The table lists the formation energy, mean nearest-neighbour distance and density of 13 crystals of space group P-3m1, calculated with PET-OMAD-S in UPET. No calculation is needed for the mean atomic mass, which is fixed by the formula.

| crystal | mean atomic mass (u) | formation energy (eV/atom) | mean nearest-neighbour distance (Å) | density (g/cm³) |
|---|---|---|---|---|
| PdIr | 149 | 0.08 | 2.68 | 17.32 |
| IrMo | 144 | 0.10 | 2.69 | 16.23 |
| Pb6SeS5 | 124 | -0.55 | 2.96 | 7.84 |
| TiNbPb2Se6 | 103 | -0.61 | 2.67 | 7.12 |
| TaNbPb2S4 | 102 | -0.97 | 2.57 | 7.96 |
| Ge2Sn | 88 | 0.04 | 2.51 | 5.49 |
| Cu2Ag | 78 | 0.11 | 2.56 | 9.77 |
| Al3Rh2Ru | 65 | -0.98 | 2.57 | 8.21 |
| HfTiNbN3 | 60 | -1.68 | 2.16 | 9.61 |
| Ba2TiVS6 | 57 | -1.59 | 2.56 | 4.41 |
| Ge6SeS5 | 56 | -0.27 | 2.68 | 4.81 |
| ZrTi2N3 | 38 | -1.93 | 2.14 | 6.27 |
| Ti4Al2CN | 34 | -1.03 | 2.26 | 4.26 |

As a rule, the mean atomic mass rises as the mean nearest-neighbour distance rises, although individual crystals deviate. One exception is Ge6SeS5 compared with Ge2Sn. Its mean nearest-neighbour distance of 2.68 Å exceeds the 2.51 Å of Ge2Sn, while its mean atomic mass of 56 u is lower than the 88 u of Ge2Sn. IrMo and Ge6SeS5 have nearly the same mean nearest-neighbour distance (2.69 Å and 2.68 Å) but clearly different mean atomic mass (144 u and 56 u).